**Crystals that contain oxygen: minimum optical phonon frequency, shear modulus and transverse speed of sound**

For 12 crystals that contain oxygen, the table gives minimum optical phonon frequency, shear modulus and transverse speed of sound. The values come from PBEsol calculations run in Quantum ESPRESSO.

```
crystal    structure  min. optical phonon at Γ (cm⁻¹)  shear modulus (GPa)  transverse speed of sound (km/s)
Ba2AuClO2       R-3m                            42.46                13.81                              1.54
K2PdO2          Immm                            99.49                14.98                              1.88
Cd2GeO4        I-42d                            58.45                17.35                              1.70
Zn3CdO4           Cm                            57.26                29.81                              2.22
ScInO3           R3m                           110.33                58.00                              3.27
ScInO3      P6_3/mmc                            69.41                61.37                              3.36
Y3AlO6            R3                           159.96                70.47                              3.69
Ba2ZrSnO6     P4/mmm                            85.92                97.16                              3.80
Al2GaInO6         R3                           156.75               101.57                              4.23
ZnAl2O4       spinel                           187.86               103.08                              4.74
SnO2            Pa-3                            95.45               106.04                              3.76
SiO2            Pa-3                           320.84               225.89                              7.07
```

SiO2 and Ba2AuClO2 mark the two ends of the range in minimum optical phonon frequency, with 320.84 cm⁻¹ and 42.46 cm⁻¹. Crystals with a higher minimum optical phonon frequency mostly have a higher transverse speed of sound as well. K2PdO2 and ScInO3 (P6_3/mmc) go against this: K2PdO2 has the higher minimum optical phonon frequency of the two (99.49 cm⁻¹ against 69.41 cm⁻¹), yet its transverse speed of sound is lower, 1.88 km/s against 3.36 km/s.